**Table of shear modulus, Poisson's ratio, mean nearest-neighbour distance and Debye temperature for crystals of space group Pm-3m**

Below are the shear modulus, Poisson's ratio, mean nearest-neighbour distance and Debye temperature of 8 crystals of space group Pm-3m. The calculations used LDA as implemented in SIESTA 5.4.2.

| crystal | shear modulus (GPa) | Poisson's ratio | mean nearest-neighbour distance (Å) | elastic Debye temperature (K) |
|---|---|---|---|---|
| BaMg3O4 | 68.1 | 0.2558 | 2.3718 | 557.3 |
| YIn3N4 | 110.0 | 0.2428 | 2.3446 | 526.2 |
| Na4H3Cl | 19.7 | 0.2135 | 2.5345 | 447.2 |
| BaSr3F8 | 36.0 | 0.3149 | 2.4850 | 363.3 |
| Hf3AlC | 84.4 | 0.2859 | 2.3734 | 353.6 |
| Cd4S3O | 40.8 | 0.3251 | 2.5968 | 317.8 |
| Sr3PbS4 | 35.3 | 0.2564 | 2.9562 | 303.1 |
| Ba3SrCl8 | 14.6 | 0.3455 | 3.0115 | 215.7 |

The Poisson's ratio is highest for Ba3SrCl8, at 0.3455, and lowest for Na4H3Cl, at 0.2135. Compared pair by pair, the crystal whose Debye temperature is higher usually has the lower Poisson's ratio. BaMg3O4 and Na4H3Cl run counter to this tendency. The Debye temperature of BaMg3O4 (557.3 K) exceeds that of Na4H3Cl (447.2 K), whereas the Poisson's ratio of BaMg3O4 (0.2558) is higher than that of Na4H3Cl (0.2135).